I computed minimum optical phonon frequency, transverse speed of sound and volume per atom for 7 crystals of space group I4_1md with PET-MAD-S 1.6, using UPET. The results are in the table.

```
crystal  min. optical phonon at Γ (cm⁻¹)  transverse speed of sound (km/s)  volume per atom (Å³)
LuAgSeS                            26.04                              1.98                22.161
NaLuSeS                            63.29                              2.62                22.405
CaCuAs                             87.92                              2.70                20.204
TaAs                              116.78                              2.74                17.325
NbAs                              146.74                              3.29                17.556
NbP                               177.27                              3.90                15.981
B2TeS2                            104.14                              3.95                17.017
```

Where the volume per atom is larger, the transverse speed of sound is mostly lower. Compare NaLuSeS and LuAgSeS. The volume per atom of NaLuSeS is larger (22.405 Å³ against 22.161 Å³), but its transverse speed of sound, 2.62 km/s, is higher than that of LuAgSeS, 1.98 km/s.